### Defect formation energy, maximum gap near the Fermi level and outward shift of the neighbours of point defects in crystals that contain carbon

This data set lists the defect formation energy, maximum gap near the Fermi level and outward shift of the neighbours of 6 point defects in crystals that contain carbon, all calculated with PBEsol in VASP.

| crystal | crystal structure | defect | defect formation energy (eV) | max. gap near the Fermi level (eV) | mean outward shift of neighbours (Å) |
|---|---|---|---|---|---|
| Ti2Si3C5 | R3m | Ti vacancy (site 1 of 2), cell of 39 atoms | 7.3 | 0.30 | 0.1 |
| Si2PbC3 | P6_3mc | C-on-Si antisite (site 2 of 2), cell of 36 atoms | 4.6 | 0.34 | -0.2 |
| SiC | P6_3mc | C vacancy (site 3 of 3), cell of 47 atoms | 3.8 | 0.56 | 0.0 |
| MgGeCS | Pmm2 | S vacancy, cell of 31 atoms | 2.6 | 0.59 | -0.1 |
| TiSiC2 | P3m1 | Ti-on-Si antisite (site 2 of 2), −1.5% biaxial strain in the (0001) plane, cell of 32 atoms | 0.7 | 1.02 | 0.1 |
| SiC3 | P-4m2 | C-on-Si antisite, +1% biaxial strain in the (001) plane, cell of 32 atoms | 0.1 | 1.47 | -0.2 |

In this table, the maximum gap near the Fermi level and the defect formation energy put the crystals in precisely opposite order. Defect energies are given for neutral defects, with atoms exchanged with the pure elements.